Point defects in crystals that contain zirconium, with calculated distance to the site's neighbours, change in volume per atom and density of states near the Fermi level

Calculated data: distance to the site's neighbours, change in volume per atom and density of states near the Fermi level of 10 point defects in crystals that contain zirconium. Method: PBE. Program: VASP.

\begin{tabular}{lrrrrr}
\hline
crystal & crystal structure & defect & mean distance to neighbours (Å) & change in volume (\%) & DOS within 0.4 eV of the Fermi level (states/eV per atom) \\
\hline
ZrAl3 & I4/mmm & 25\% Hf & 2.908 & -0.39 & 0.292 \\
ZrAs2 & Pnma & 6.25\% Ge & 2.871 & -0.24 & 0.226 \\
ZrAlNi & P-62m & 16.7\% Ga & 2.847 & -0.27 & 0.590 \\
ZrHfW4 & F-43m & Nb-doped, cell of 24 atoms & 2.724 & 0.42 & 0.517 \\
ZrHf2C2N & P3m1 & 5.56\% Sn, +2.4\% biaxial strain in the (0001) plane & 2.396 & 0.03 & 0.184 \\
ZrNbC2 & P4/mmm & Pb-doped, cell of 32 atoms & 2.373 & 1.49 & 0.304 \\
ZrTiC2 & R-3m & Hf-doped, cell of 28 atoms & 2.299 & -0.31 & 0.167 \\
Zr3MoN4 & P-6m2 & Hf-doped, cell of 32 atoms & 2.250 & -0.25 & 0.529 \\
ZrTiN2 & C2/m & 25\% Nb & 2.225 & -1.79 & 0.404 \\
Zr2HfTiN4 & R3m & C-doped, cell of 32 atoms & 2.208 & 0.42 & 0.342 \\
\hline
\end{tabular}

ZrAlNi with 16.7% Ga has the highest density of states near the Fermi level in the table, 0.590 states/eV per atom. Hf-doped ZrTiC2 has the lowest density of states near the Fermi level, 0.167 states/eV per atom. Sorting by distance to the site's neighbours does not put the density of states near the Fermi level in any clear order. Compare ZrAs2 with 6.25% Ge with ZrAlNi with 16.7% Ga. Distance to the site's neighbours: 2.871 Å and 2.847 Å, nearly the same. Density of states near the Fermi level: 0.226 states/eV per atom and 0.590 states/eV per atom, clearly different. The mean density of states near the Fermi level is 0.218 states/eV per atom over the 3 crystals that contain carbon. Over the others it is 0.414 states/eV per atom.